**Calculated density and mean nearest-neighbour distance of crystals of two elements**

The table lists density and mean nearest-neighbour distance for 10 crystals of two elements, calculated with rVV10 in VASP. The mean atomic mass is taken from the formula, not computed.

```
crystal             mean atomic mass (u)  density (g/cm³)  mean nearest-neighbour distance (Å)
NbRu3 (Cu3Au type)                  99.0             10.9                                2.777
V3Ni (Pm-3n)                        52.9              6.8                                2.414
PbS2 (R-3m)                         90.4              6.2                                2.802
Al2Ru (I4/mmm)                      51.7              6.1                                2.620
TiV (WC type)                       49.4              5.3                                2.793
MnI2 (C2/m)                        102.9              5.1                                2.914
ZnS (P6_222)                        48.7              4.4                                2.408
NbS2 (Cmcm)                         52.3              4.3                                2.503
GeS (rock salt)                     52.3              4.2                                2.753
SiS (Cmc2_1)                        30.1              2.2                                2.180
```

Crystals with a larger mean nearest-neighbour distance tend to have a higher mean atomic mass. An exception: TiV has a larger mean nearest-neighbour distance than V3Ni (2.793 Å against 2.414 Å), yet its mean atomic mass is lower (49.4 u against 52.9 u). Of all entries, MnI2 reaches the largest mean nearest-neighbour distance, 2.914 Å, while SiS has the smallest mean nearest-neighbour distance, 2.180 Å.